My calculations with PBEsol in CP2K 2026.2 gave the change in volume per atom, gap between filled and empty levels and distance to the site's neighbours of the 9 point defects in crystals that contain oxygen shown in the table.

```
crystal    crystal structure                      defect  change in volume (%)  gap between filled and empty levels (eV)  mean distance to neighbours (Å)
TiO2                      C2                      25% Al                  1.72                                       0.2                           1.7628
TaNbO5                    Pm                      10% Cl                  1.96                                       0.0                           2.4219
CaMoO4                I4_1/a   W-doped, cell of 48 atoms                 -0.07                                       3.3                           1.7887
LiNbO3                   R3c  Bi-doped, cell of 40 atoms                  1.62                                       1.8                           2.1350
BaCu2O2             I4_1/amd                       25% H                  0.45                                       0.0                           1.6758
ZnO                 wurtzite                      25% Te                  9.92                                       0.0                           2.6816
RbLiTa2O6               Pmm2                     16.7% F                  3.31                                       0.0                           2.2612
Ta2O5                   Cmmm                      25% Bi                  5.89                                       0.5                           2.1033
Ga2O3                   R-3c                      25% Zr                 14.38                                       0.0                           2.1421
```

I found the largest change in volume per atom for Ga2O3 with 25% Zr, at 14.38 %, while the smallest belongs to W-doped CaMoO4, at -0.07 %. There is a rough trend in the table. The crystals with a larger change in volume per atom usually also have a larger distance to the site's neighbours. I noticed at least one case that does not fit. With 5.89 %, the change in volume per atom of Ta2O5 with 25% Bi is larger than the 1.96 % of TaNbO5 with 10% Cl, but the distance to the site's neighbours of Ta2O5 with 25% Bi is smaller, at 2.1033 Å against 2.4219 Å.